## Calculated mean nearest-neighbour distance, maximum zone-centre phonon frequency without LO shift and minimum direct gap of crystals of two elements

The numbers in this table are calculated, not measured: mean nearest-neighbour distance, maximum zone-centre phonon frequency without LO shift and minimum direct gap for 11 crystals of two elements, from RPBE runs in GPAW 26.7.0. The mean atomic mass is listed for reference. It was not computed. It is fixed by the formula.

| crystal | structure | mean nearest-neighbour distance (Å) | max. phonon at Γ, no LO shift (cm⁻¹) | minimum direct gap (eV) | mean atomic mass (u) |
|---|---|---|---|---|---|
| CdTe | wurtzite | 2.90 | 126.9 | 0.7 | 120.00 |
| PbF2 | fluorite | 2.63 | 227.6 | 4.6 | 81.73 |
| RuAs2 | Pnnm | 2.48 | 286.7 | 0.8 | 83.64 |
| BeTe | zinc blende | 2.48 | 444.5 | 3.6 | 68.31 |
| SiGe | zinc blende | 2.45 | 395.0 | 1.2 | 50.36 |
| CdF2 | fluorite | 2.40 | 272.1 | 3.5 | 50.14 |
| BeSe | zinc blende | 2.27 | 480.3 | 4.1 | 43.99 |
| MgF2 | fluorite | 2.19 | 372.4 | 6.9 | 20.77 |
| GaN | wurtzite | 2.00 | 661.8 | 1.5 | 41.87 |
| SiC | wurtzite | 1.91 | 802.6 | 3.9 | 20.05 |
| BeO | zinc blende | 1.68 | 679.4 | 7.1 | 12.51 |

Now compare mean nearest-neighbour distance and maximum zone-centre phonon frequency without LO shift. Crystals with a larger mean nearest-neighbour distance mostly have a lower maximum zone-centre phonon frequency without LO shift. This is a tendency, not a strict rule. The trend does not hold for every pair. Compare BeTe with CdF2. The mean nearest-neighbour distance of BeTe is 2.48 Å, that of CdF2 is 2.40 Å. But the maximum zone-centre phonon frequency without LO shift of BeTe is higher, at 444.5 cm⁻¹ against 272.1 cm⁻¹.